This report covers 15 oxygen vacancies in crystals that contain oxygen. For each of them I calculated the gap between filled and empty levels and defect formation energy with PBEsol in VASP, and the table gives the values.

```
crystal,crystal structure,defect,gap between filled and empty levels (eV),defect formation energy (eV)
ZrTi2Pb3O9,P4mm,"O vacancy (site 2 of 6), cell of 29 atoms",0.00,5.102
MgZn4CdO6,P2/m,"O vacancy (site 3 of 4), cell of 23 atoms",0.31,4.173
MgZn2O3,I-4m2,"O vacancy (next to 2 Mg and 2 Zn), cell of 29 atoms",1.89,4.782
Ta3NbO10,P1,"O vacancy (site 1 of 10), cell of 27 atoms",0.61,6.417
Sr2ScVO6,I4/m,"O vacancy (6-fold site), cell of 29 atoms",0.00,4.016
Hf3TiO8,P-43m,"O vacancy (4-fold site), cell of 23 atoms",0.73,5.845
Ba3Si6N4O9,P3,"O vacancy (site 1 of 3), cell of 43 atoms",4.29,5.570
Mg3ZnO4,Pm-3m,"O vacancy (next to 6 Mg), cell of 31 atoms",1.42,6.874
Y2O3,P-3m1,"O vacancy (6-fold site), cell of 29 atoms",1.23,0.217
HfTiPb2O6,Pmm2,"O vacancy (next to 1 Hf and 1 Ti), cell of 39 atoms",0.68,5.145
Mg2ZnO3,I4/mmm,"O vacancy (next to 5 Mg and 1 Zn), +0.75% biaxial strain in the (001) plane, cell of 29 atoms",2.16,6.008
La2SO2,C2/m,"O vacancy, +1.2% biaxial strain in the (10-10) plane, cell of 29 atoms",0.37,6.373
ZrTiPb2O6,Pmm2,"O vacancy (next to 2 Ti), cell of 29 atoms",0.83,4.657
La2Ti2SiO9,C2/m,"O vacancy (site 7 of 7), cell of 27 atoms",0.00,5.869
ZrO2,Ccce,"O vacancy, +2% biaxial strain in the (110) plane, cell of 23 atoms",1.00,0.776
```

I looked for a trend between gap between filled and empty levels and defect formation energy but found none that is clear in these data. The defect energies are for atoms exchanged with the pure elements, and all defects are neutral.